**Computed net spin moment per atom and band gap for crystals that contain potassium**

For 9 crystals that contain potassium, the net spin moment per atom and band gap given below were calculated at the PBEsol level using Quantum ESPRESSO 7.5. All calculations start from geometries previously relaxed with PBE. Unlike the other columns, the mean atomic mass is determined by the formula alone.

| crystal | structure | net moment per atom (μB) | band gap (eV) | mean atomic mass (u) |
|---|---|---|---|---|
| RbKMn2F6 | Fm-3m | 0.00 | 2.507 | 34.8 |
| KFeTe2 | C2/c | 0.00 | 0.219 | 87.5 |
| K2TlRuF6 | Fm-3m | 0.10 | 0.000 | 49.8 |
| K2CrTlF6 | Fm-3m | 0.30 | 1.998 | 44.9 |
| KFe2As2 | I4/mmm | 0.32 | 0.000 | 60.1 |
| K2ReI6 | Fm-3m | 0.33 | 0.694 | 114.0 |
| K2ReBr6 | Fm-3m | 0.33 | 0.845 | 82.6 |
| K2ReCl6 | Fm-3m | 0.33 | 0.934 | 53.0 |
| K2CoAgF6 | Fm-3m | 0.34 | 0.000 | 35.9 |

Averaged over the 3 crystals that contain rhenium, the net spin moment per atom is 0.33 μB. For the remaining crystals the mean is 0.18 μB. The net spin moment per atom and the band gap of these crystals do not appear to be related in any systematic way.